## Crystals of space group Pnma: calculated minimum direct gap and mean nearest-neighbour distance

I ran r2SCAN calculations in GPAW 26.7.0 for 10 crystals of space group Pnma, and the table gives the minimum direct gap and mean nearest-neighbour distance that came out of them. Unlike the other columns, the mean atomic mass follows from the formula alone.

\begin{tabular}{lrrr}
\hline
crystal & minimum direct gap (eV) & mean atomic mass (u) & mean nearest-neighbour distance (Å) \\
\hline
CaGeO3 & 2.804 & 32 & 1.99 \\
MgCuP & 1.104 & 40 & 2.46 \\
Li2S & 4.729 & 15 & 2.43 \\
NaCdSb & 0.439 & 86 & 2.99 \\
CaF2 & 8.670 & 26 & 2.32 \\
BaO2 & 4.010 & 56 & 1.82 \\
NaZnF3 & 4.586 & 29 & 2.08 \\
SnS & 1.443 & 75 & 2.63 \\
CsI3 & 2.180 & 128 & 3.17 \\
CsGeI3 & 2.591 & 117 & 3.13 \\
\hline
\end{tabular}

Of all the crystals here, CaF2 has the largest minimum direct gap (8.670 eV), while NaCdSb has the smallest (0.439 eV). As a tendency, the mean atomic mass falls as the minimum direct gap rises in this table. CsGeI3 and MgCuP go against this: with 2.591 eV against 1.104 eV, CsGeI3 has the larger minimum direct gap, while its mean atomic mass (117 u) is higher than that of MgCuP (40 u).